## Computed density of states near the Fermi level and Fermi velocity in crystals that contain aluminium

The following 11 crystals that contain aluminium are listed with their density of states near the Fermi level and Fermi velocity, as calculated with RPBE in the program GPAW. The crystal structures had been relaxed with PBE before these calculations.

| crystal | structure | DOS within 0.2 eV of the Fermi level (states/eV per atom) | mean Fermi velocity (×10⁵ m/s) |
|---|---|---|---|
| AlCo2Cu | P3m1 | 0.83 | 2.74 |
| AlCo | CsCl type | 0.44 | 3.06 |
| TiAl2Co | P4/mmm | 0.79 | 3.09 |
| AlGaCoRu | P4mm | 0.60 | 3.58 |
| TiTaAlC | R3m | 0.33 | 3.63 |
| HfAl | WC type | 1.12 | 3.66 |
| AlNi | Pmmn | 0.64 | 4.42 |
| AlSbAsP | Pmm2 | 0.25 | 5.65 |
| Al2CuPt | Cm | 0.26 | 7.76 |
| Al2NiCu | Cm | 0.24 | 8.09 |
| Al2CuAg | Cm | 0.33 | 9.34 |

There is a tendency for the Fermi velocity to be lower where the density of states near the Fermi level is higher. HfAl and AlCo go against this tendency. The density of states near the Fermi level of HfAl is higher (1.12 states/eV per atom against 0.44 states/eV per atom), while its Fermi velocity is higher: 3.66 ×10⁵ m/s against 3.06 ×10⁵ m/s. Among these crystals, the density of states near the Fermi level is highest for HfAl and lowest for Al2NiCu, at 1.12 states/eV per atom and 0.24 states/eV per atom respectively.